# Calculated outward shift of the neighbours, defect formation energy and maximum shift of a host atom for point defects in crystals that contain oxygen

For 8 point defects in crystals that contain oxygen, we calculated the outward shift of the neighbours, defect formation energy and maximum shift of a host atom with MACE-MPA-0 in MACE, and the results are gathered in the table below.

```
crystal    crystal structure                                                               defect  mean outward shift of neighbours (Å)  defect formation energy (eV)  max. shift of a host atom (Å)
LiCuO                   Cmme                                          O vacancy, cell of 23 atoms                                -0.126                         4.388                           0.30
BaZrO3                I4/mcm                            O vacancy (site 1 of 2), cell of 29 atoms                                 0.058                         6.069                           0.13
In2CdO4               spinel                                          O vacancy, cell of 27 atoms                                -0.094                         4.182                           0.48
MgSiO3                  Pnma                                         Si vacancy, cell of 39 atoms                                 0.176                        11.951                           0.37
SiGeSn2O8               Cmmm                                         Sn vacancy, cell of 23 atoms                                 0.118                         9.111                           0.41
ZrHf3O8                 Amm2                    Zr-on-Hf antisite (site 2 of 2), cell of 24 atoms                                 0.030                         0.609                           0.03
BaTiO3                  P4mm  Ba vacancy, −1% biaxial strain in the (001) plane, cell of 29 atoms                                 0.073                         7.932                           0.19
ScGaIn2O6                 R3                           In vacancy (site 2 of 2), cell of 39 atoms                                 0.156                         6.605                           0.21
```

There is a general tendency for the defect formation energy to be higher in crystals whose outward shift of the neighbours is larger. An exception appears with the Zr-on-Hf antisite in ZrHf3O8 and the O vacancy in LiCuO. The defect formation energy of the Zr-on-Hf antisite in ZrHf3O8 is lower (0.609 eV, against 4.388 eV for the O vacancy in LiCuO), even though the Zr-on-Hf antisite in ZrHf3O8 has the larger outward shift of the neighbours (0.030 Å, against -0.126 Å). Here the defects carry no charge, and any atom added or removed is exchanged with its pure element.